Density of states near the Fermi level, lattice parameter a and formation energy of crystals of the NiAs type that contain arsenic from calculation

The table lists 10 crystals of the NiAs type that contain arsenic with their density of states near the Fermi level, lattice parameter a and formation energy, calculated with r2SCAN in VASP.

\begin{tabular}{lrrr}
\hline
crystal & DOS within 0.2 eV of the Fermi level (states/eV per atom) & a (Å) & formation energy (eV/atom) \\
\hline
BAs & 0.30 & 3.25 & 1.04 \\
CoAs & 0.59 & 3.53 & -0.20 \\
CrAs & 0.41 & 3.63 & -0.40 \\
GaAs & 0.39 & 3.74 & 0.00 \\
IrAs & 0.52 & 3.75 & -0.17 \\
AlAs & 0.16 & 3.75 & -0.31 \\
ScAs & 0.13 & 3.85 & -1.53 \\
PtAs & 0.48 & 3.88 & -0.27 \\
InAs & 0.36 & 3.98 & -0.10 \\
AsTe & 0.55 & 4.00 & 0.26 \\
\hline
\end{tabular}

The lattice parameter a ranges from 3.25 Å for BAs to 4.00 Å for AsTe. In this table, the formation energy and the lattice parameter a show no clear relation.